**Computed density and band gap of selected crystals that contain lithium**

This table covers 14 crystals that contain lithium. For each of them it gives the density and band gap. The values come from AM05 calculations run in VASP.

| crystal | structure | density (g/cm³) | band gap (eV) |
|---|---|---|---|
| CaLi | CsCl type | 1.251 | 0.00 |
| Li2S | antifluorite | 1.649 | 3.34 |
| LiMg7 | P-6m2 | 1.665 | 0.00 |
| Li3As | P6_3/mmc | 2.489 | 0.58 |
| Li2Se | antifluorite | 2.868 | 2.94 |
| Li7Pb2 | Cmmm | 4.580 | 0.00 |
| LiGaTe2 | R3m | 4.629 | 0.00 |
| LiInTe2 | R3m | 4.768 | 0.00 |
| NaLiSc2Te4 | P4/mmm | 5.099 | 0.00 |
| LiSiPb | P6_3/mmc | 6.503 | 0.00 |
| Li2PbO3 | C2/c | 6.895 | 1.20 |
| LiGePb | P6_3/mmc | 7.187 | 0.00 |
| LiTaO3 | R-3c | 7.330 | 3.21 |
| LiAu | CsCl type | 11.633 | 0.00 |

In this table, the band gap does not follow the density in any clear way. Li2S and LiMg7 are close in density, with 1.649 g/cm³ and 1.665 g/cm³. They are far apart in band gap, with 3.34 eV and 0.00 eV.